Here are maximum atomic spin moment and formation energy for 12 crystals of four elements. The calculations used PBE+U and were carried out in VASP. The mean atomic mass is derived from the formula, not from the calculations.

```
crystal       structure  max. spin moment of an atom (μB)  mean atomic mass (u)  formation energy (eV/atom)
Sr2MnPt2O7      P-42_1m                              4.09                    61                      -1.672
BaMn2Bi2O8          R-3                              3.03                    61                      -1.823
BaLuNi2O5        P4/mmm                              1.61                    57                      -2.342
MnNi3Ag4O8         R-3m                              3.30                    49                      -0.910
Ba3V2ZnO9         P-3m1                              0.00                    48                      -2.727
V3MnAg2O8          P31c                              4.54                    39                      -1.874
MnFeCu2O4          C2/c                              4.47                    38                      -1.298
Mn3FeCu3O8          P-1                              4.46                    36                      -1.461
BaAlNiF7           C2/c                              1.84                    36                      -3.487
Ti8CrAg2O19        C2/m                              2.65                    32                      -3.009
Na2Co5Si4O14        P-1                              2.74                    27                      -2.328
Li4V3SbO8          C2/m                              1.94                    27                      -2.233
```

A larger maximum atomic spin moment tends to go with a higher formation energy. V3MnAg2O8 and MnNi3Ag4O8 run against this tendency. The maximum atomic spin moment of V3MnAg2O8 is larger, at 4.54 μB against 3.30 μB. Yet its formation energy is lower, at -1.874 eV/atom against -0.910 eV/atom. The 6 crystals that contain manganese have a mean formation energy of -1.506 eV/atom. The others have a mean of -2.688 eV/atom.